Minimum direct gap and mean nearest-neighbour distance across a set of crystals that contain zinc

The table lists 9 crystals that contain zinc together with their minimum direct gap and mean nearest-neighbour distance, as calculated with PBE+D3 in Quantum ESPRESSO 7.5.

```
crystal   structure  minimum direct gap (eV)  mean nearest-neighbour distance (Å)
Zn4HgTe5       Imm2                      0.7                                 2.66
Zn5CdTe6       P3m1                      0.9                                 2.66
ZnCd2S3        P3m1                      1.2                                 2.43
Zn3CdS4       P-43m                      1.8                                 2.36
ZnS        wurtzite                      2.2                                 2.33
ZnPb3O4        P4mm                      1.8                                 2.23
MgZnO2         R-3m                      2.9                                 2.12
KZnCO3F       P-6m2                      1.3                                 1.69
ZnCO3          R-3c                      4.6                                 1.46
```

At the top end of the minimum direct gap column is ZnCO3 (4.6 eV), and at the bottom end is Zn4HgTe5 (0.7 eV). Where the minimum direct gap is larger, the mean nearest-neighbour distance is usually smaller. The trend does not hold for ZnS compared with KZnCO3F. With 2.2 eV against 1.3 eV, ZnS has the larger minimum direct gap, but its mean nearest-neighbour distance of 2.33 Å is larger than that of KZnCO3F, which is 1.69 Å. The mean minimum direct gap is 2.6 eV among the 4 crystals that contain oxygen and 1.4 eV among those that don't.